The table below holds the lattice parameter c and volume per atom of 7 crystals with the rutile structure, obtained from PBEsol calculations performed in VASP 6.6.1.

| crystal | c (Å) | volume per atom (Å³) |
|---|---|---|
| CaI2 | 4.6050 | 41.177 |
| SnSe2 | 3.9846 | 27.451 |
| RuPb2 | 3.3754 | 25.541 |
| MoSe2 | 3.3017 | 20.812 |
| VSe2 | 3.2899 | 19.574 |
| MoS2 | 3.1671 | 17.927 |
| MoO2 | 3.1620 | 11.249 |

Without exception, each crystal holds the same rank in lattice parameter c as in volume per atom. At the extremes of volume per atom lie CaI2, with 41.177 Å³, and MoO2, with 11.249 Å³. The volume per atom grows steadily as one element descends its group: MoO2 11.249 Å³, MoS2 17.927 Å³, MoSe2 20.812 Å³.